**Calculated maximum atomic spin moment and maximum gap near the Fermi level of point defects in crystals that contain cadmium**

The table lists the maximum atomic spin moment and maximum gap near the Fermi level of 7 point defects in crystals that contain cadmium, as calculated at the HSE06 level with the unnamed plane-wave code. The geometries used were obtained from a preceding relaxation with PBE.

```
crystal     crystal structure                                                               defect  max. spin moment of an atom (μB)  max. gap near the Fermi level (eV)
ZnCdGeSnO6                 R3                                           Al-doped, cell of 40 atoms                              0.11                               2.959
CdSnF6                    R-3   Bi-doped, +3% biaxial strain in the (0001) plane, cell of 32 atoms                              0.15                               2.942
ScInCdO4                  R3m                                         Cd vacancy, cell of 27 atoms                              0.61                               1.535
Zn5CdO6                  P3m1                                           Cu-doped, cell of 36 atoms                              0.64                               1.194
ZnCdO2                  P-4m2                                         Zn vacancy, cell of 31 atoms                              0.36                               1.180
Zn3CdO4                    Pm  Ag-doped, −1.5% biaxial strain in the (001) plane, cell of 32 atoms                              0.36                               1.135
ZnCd3O4                 P-43m                                           Cu-doped, cell of 32 atoms                              0.64                               0.865
```

Among the crystals listed, the maximum gap near the Fermi level is largest for Al-doped ZnCdGeSnO6, at 2.959 eV, and smallest for Cu-doped ZnCd3O4, at 0.865 eV. Crystals with a larger maximum atomic spin moment tend to have a smaller maximum gap near the Fermi level. A departure from this tendency is seen for Cu-doped Zn5CdO6 and Ag-doped Zn3CdO4. Although the maximum atomic spin moment of Cu-doped Zn5CdO6 (0.64 μB) is larger than that of Ag-doped Zn3CdO4 (0.36 μB), its maximum gap near the Fermi level is larger, at 1.194 eV against 1.135 eV.